Shear modulus and density of crystals that contain zirconium

For this report, 10 crystals that contain zirconium were studied. Their shear modulus and density, as calculated with PET-MAD-S 1.6 in UPET 0.3.1, are shown in the table.

```
crystal        structure  shear modulus (GPa)  density (g/cm³)
ZrHf5C6             C2/m               172.11           11.588
Zr4HfNbN6             Cm               119.45            8.402
Ca3ZrHf2N6          C2/m               135.71            6.941
ZrHf4C5             Immm               171.54           11.377
Zr4HfTi3Si8           Pm                91.72            5.718
ZrHf5AlGaN2           Cm                88.86           11.081
ZrC          zinc blende                49.65            5.214
ZrTiNb4Si12           P2               129.92            5.323
ZrHfW2Mo2           Imm2                81.96           12.617
Zr3WSi4               Pm                89.42            7.179
```

Looking at the density, the two ends of the range are ZrHfW2Mo2 with 12.617 g/cm³ and ZrC with 5.214 g/cm³. In this table, there is no clear relation between the density and the shear modulus.